Calculations with r2SCAN in the unnamed code gave the band gap and density of 15 crystals that contain yttrium, which are listed here. No calculation is involved in the mean atomic mass, which is determined by the formula.

| crystal | structure | band gap (eV) | mean atomic mass (u) | density (g/cm³) |
|---|---|---|---|---|
| LaY3O6 | P3m1 | 4.49 | 50.2 | 5.8 |
| YGa5Co | P4/mmm | 0.00 | 70.9 | 7.0 |
| YScSi2O7 | C2/m | 5.18 | 27.5 | 3.7 |
| YGaAu | P6_3/mmc | 0.00 | 118.5 | 9.5 |
| Y4Sb2S3 | P-43m | 0.21 | 77.3 | 3.8 |
| YAlBN3 | P3m1 | 1.94 | 28.1 | 4.1 |
| YCr2B6 | Immm | 0.00 | 28.6 | 5.2 |
| YTlO3 | R32 | 1.52 | 68.3 | 7.8 |
| GdY3Sc4O12 | Pm | 4.73 | 39.8 | 5.4 |
| LaYSc8Ga2N12 | C2/m | 0.31 | 37.3 | 5.1 |
| LaY4As5 | R-3m | 0.00 | 86.9 | 5.6 |
| YCd3 | Fm-3m | 0.00 | 106.5 | 7.8 |
| YBi2BrO4 | P4/mmm | 1.81 | 81.3 | 7.8 |
| LuYP4C4 | P4/m | 0.00 | 43.6 | 4.7 |
| LuYF6 | P2/m | 7.53 | 47.2 | 5.5 |

Of the crystals listed, YGaAu has the highest density (9.5 g/cm³) and YScSi2O7 the lowest density (3.7 g/cm³). The density and the mean atomic mass generally rise together across the table. The tendency does not hold for GdY3Sc4O12 and Y4Sb2S3. Although GdY3Sc4O12 has the higher density, 5.4 g/cm³ compared with 3.8 g/cm³, its mean atomic mass of 39.8 u is lower than the 77.3 u of Y4Sb2S3. Y4Sb2S3 is the less dense of the two, although its atoms are heavier than those of GdY3Sc4O12. The reason is the volume per atom, which is 34.033 Å³ for Y4Sb2S3 against 12.315 Å³ for GdY3Sc4O12. LaY4As5 and LuYF6 have nearly the same density (5.6 g/cm³ and 5.5 g/cm³), but their mean atomic mass differs clearly: 86.9 u against 47.2 u. Averaged over the 3 crystals that contain gallium, the density is 7.2 g/cm³, against 5.6 g/cm³ for the rest.

Whether every crystal listed here can be synthesized is not shown by calculations of this kind. Some are known only as hypothetical structures.